Films that contain cobalt compared by surface energy and work function

For each of 13 films that contain cobalt the table gives surface energy and work function from PBE calculations run in VASP 6.6.1.

```
crystal	crystal structure	film	surface energy (J/m²)	work function (eV)
CoMo2S4(010)	C2/m	8.0 Å	0.85	4.9
Na2CoRuO4(010)	C2/m	6.1 Å	1.04	3.4
LiCoAs(100)	P4/nmm	9.4 Å	1.08	4.2
CoP2(001)	P2_1/c	10.2 Å	1.20	5.1
Ga3Co(100)	P4_2/mnm	6.3 Å	1.42	4.2
NaCoO2(11-20)	P6_3/mmc	7.3 Å	1.48	2.9
AlCo(10-10)	R-3m	4.7 Å	1.52	4.3
CoCuSi2(010)	Pmc2_1	11.5 Å	1.58	4.0
MnCoGe(11-20)	P6_3/mmc	6.1 Å	1.62	4.6
Ti3CoPd2Ge3(110)	Amm2	7.1 Å	1.81	4.1
CoRh(11-20)	R-3m	7.9 Å	2.17	4.4
TiCo2MoSi2(100)	Pmn2_1	3.6 Å	2.59	4.6
NbCo3(0001)	P6_3/mmc	8.3 Å	2.64	5.0
```

No pattern connecting work function and surface energy emerges from this table. The surface energy is highest for NbCo3(0001) (2.64 J/m²) and lowest for CoMo2S4(010) (0.85 J/m²).